For each of 9 crystals of space group P3m1, the elastic constant C13, volume per atom, elastic constant C33 and elastic constant C11 were calculated with MACE-MPA-0 using MACE 0.3.16 and are given in the table below.

```
crystal      C13 (GPa)  volume per atom (Å³)  C33 (GPa)  C11 (GPa)
Hg2SbBr          27.96                32.308      54.50      18.33
YGaAs2           43.47                28.711     104.83      63.28
CoAg5Pd3Sn3      60.63                17.733     138.04     142.92
Al3P2N           67.42                17.169     208.08     147.67
CoCuPd           92.93                13.089     303.81     265.11
Co3Ir2Ru        155.06                12.911     431.79     527.14
Si5GeSnC5       103.62                12.737     257.93     237.54
TiNbMo2N4       219.52                10.143     743.68     625.11
Al2BN3           89.98                 9.093     529.17     338.19
```

Of all entries, Hg2SbBr has the largest volume per atom (32.308 Å³). The smallest belongs to Al2BN3 (9.093 Å³). Sorting by elastic constant C33 shows a tendency: a higher elastic constant C33 is usually paired with a smaller volume per atom. Compare CoCuPd and Si5GeSnC5. The elastic constant C33 is 303.81 GPa for CoCuPd and 257.93 GPa for Si5GeSnC5, and the volume per atom is 13.089 Å³ for CoCuPd and 12.737 Å³ for Si5GeSnC5. The crystal with the higher elastic constant C33 thus has the larger volume per atom, against the tendency. For the 3 crystals that contain nitrogen, the mean volume per atom is 12.135 Å³, compared with 19.581 Å³ for the others.